Calculated values of the Debye temperature, mean nearest-neighbour distance and elastic constant C33 are reported for 12 crystals of space group P4/mmm. All calculations were performed with UPET at the PET-OMat-S level.

| crystal | elastic Debye temperature (K) | mean nearest-neighbour distance (Å) | C33 (GPa) |
|---|---|---|---|
| NaLaPI | 245.6 | 3.03 | 62.90 |
| LuGa2Pt | 221.2 | 2.89 | 131.60 |
| Ta3W | 198.9 | 2.84 | 267.65 |
| MnCd2 | 214.9 | 2.80 | 93.12 |
| Mn2Pd5Pt | 289.4 | 2.77 | 181.70 |
| FePd6Sb | 287.8 | 2.76 | 192.59 |
| HfFePd6 | 336.8 | 2.76 | 225.29 |
| TiNb4Ru5 | 336.4 | 2.73 | 288.93 |
| Ti3Ni2Mo | 353.2 | 2.63 | 241.21 |
| CoPdRu2 | 434.6 | 2.59 | 314.70 |
| WMoN2 | 405.1 | 2.18 | 595.06 |
| CoNiB2 | 451.6 | 2.15 | 345.21 |

As a general tendency, crystals whose Debye temperature is higher have a smaller mean nearest-neighbour distance. This tendency is not followed by NaLaPI and Ta3W. Although the Debye temperature of NaLaPI is higher (245.6 K against 198.9 K), its mean nearest-neighbour distance of 3.03 Å is larger than the 2.84 Å of Ta3W. With 451.6 K, the Debye temperature of CoNiB2 is the highest in the set. The lowest Debye temperature, 198.9 K, is calculated for Ta3W.